# Basal-plane Drude plasma energy, Debye temperature and c-axis product of resistivity and mean free path in a set of crystals of space group P-6m2

Here we look at 8 crystals of space group P-6m2. Their basal-plane Drude plasma energy, Debye temperature and c-axis product of resistivity and mean free path were calculated with PBEsol, using VASP 6.6.1, and are given in the table.

```
crystal,basal-plane Drude plasma energy (eV),elastic Debye temperature (K),c-axis product of resistivity and mean free path (×10⁻¹⁶ Ω m²)
Nb2VCN2,4.4,776.06,56.28
ZrTiN2,3.5,721.10,8.09
TaMo2CN2,4.3,712.40,13.12
ZrTaN2,3.7,583.97,7.54
NiRu5,7.6,537.37,7.15
W2MoN3,7.1,535.75,6.16
Al3Ag,8.7,359.31,7.86
InCu2Sn,8.3,251.60,11.30
```

In general, the basal-plane Drude plasma energy goes down as the Debye temperature goes up, although not in every case. This does not hold for Nb2VCN2 and ZrTaN2, though: the Debye temperature of Nb2VCN2 is higher (776.06 K compared with 583.97 K), yet its basal-plane Drude plasma energy is higher than that of ZrTaN2 (4.4 eV compared with 3.7 eV).